Computed values of density of states near the Fermi level and Fermi velocity for elemental crystals

This entry records calculated density of states near the Fermi level and Fermi velocity for 10 elemental crystals. All values were obtained with LDA as implemented in Elk. Prior to these calculations, all structures had been relaxed using PBEsol.

| crystal | structure | DOS within 0.2 eV of the Fermi level (states/eV per atom) | mean Fermi velocity (×10⁵ m/s) |
|---|---|---|---|
| Al | hcp | 0.410 | 15.2 |
| Pb | bcc | 0.577 | 13.4 |
| Si | Pm-3m | 0.426 | 13.2 |
| Te | Pmma | 0.543 | 11.4 |
| Re | fcc | 0.852 | 7.5 |
| Re | hcp | 0.786 | 5.7 |
| Hf | P6/mmm | 0.846 | 3.7 |
| La | hcp | 1.875 | 3.3 |
| Mn | bcc | 2.100 | 3.2 |
| Ca | bcc | 1.516 | 2.9 |

Al shows the highest Fermi velocity, 15.2 ×10⁵ m/s, whereas Ca shows the lowest, 2.9 ×10⁵ m/s. A higher density of states near the Fermi level generally goes together with a lower Fermi velocity in this table. The tendency does not hold for Pb and Si. Although the density of states near the Fermi level of Pb is higher (0.577 states/eV per atom, compared with 0.426 states/eV per atom), its Fermi velocity of 13.4 ×10⁵ m/s is higher than the 13.2 ×10⁵ m/s of Si.